Computed work function and density of states near the Fermi level of films with (100) faces

The table below lists 12 films with (100) faces with their work function and density of states near the Fermi level, all calculated with PBE in SIESTA. The crystal structures used here had been relaxed beforehand with PBEsol.

| crystal | crystal structure | film | work function (eV) | DOS within 0.2 eV of the Fermi level (states/eV per atom) |
|---|---|---|---|---|
| TiTaCo2Si2(100) | Pmn2_1 | 3.6 Å | 4.2 | 0.9 |
| ZrHfAu4(100) | C2/m | 4.4 Å | 4.5 | 1.0 |
| Zr2N(100) | rutile | 8.1 Å | 2.5 | 1.0 |
| Zr3Ga2(100) | P4/mbm | 7.3 Å | 3.3 | 1.4 |
| TaNb(100) | Cmmm | 8.2 Å | 3.0 | 0.9 |
| NiSi(100) | Pnma | 10.2 Å | 4.7 | 0.4 |
| TaAlGa2(100) | – | 8 Å, Al at the surface | 4.2 | 0.5 |
| Cu5Au2(100) | C2/m | 4.4 Å | 4.8 | 0.3 |
| InPd2Sb(100) | Pmn2_1 | 3.9 Å | 4.1 | 0.7 |
| In2Hg(100) | I4/mmm | 6.8 Å | 3.8 | 0.5 |
| PdPtSiGe(100) | Pmn2_1 | 8.9 Å | 4.6 | 0.4 |
| NbAl3(100) | I4/mmm | 3.8 Å | 3.8 | 1.0 |

Of all the crystals listed, Cu5Au2(100) has the largest work function at 4.8 eV, while Zr2N(100) has the smallest at 2.5 eV. Crystals with a higher density of states near the Fermi level tend to have a smaller work function, though not in every case. For ZrHfAu4(100) against In2Hg(100) it works the other way: the higher density of states near the Fermi level belongs to ZrHfAu4(100) (1.0 states/eV per atom against 0.5 states/eV per atom), but the work function of ZrHfAu4(100) is larger (4.5 eV against 3.8 eV). Likewise, NbAl3(100) has a higher density of states near the Fermi level than TaNb(100) (1.0 states/eV per atom vs. 0.9 states/eV per atom) but a work function that is larger (3.8 eV vs. 3.0 eV). The 3 crystals that contain silicon have a mean work function of 4.5 eV, compared with 3.8 eV for the others.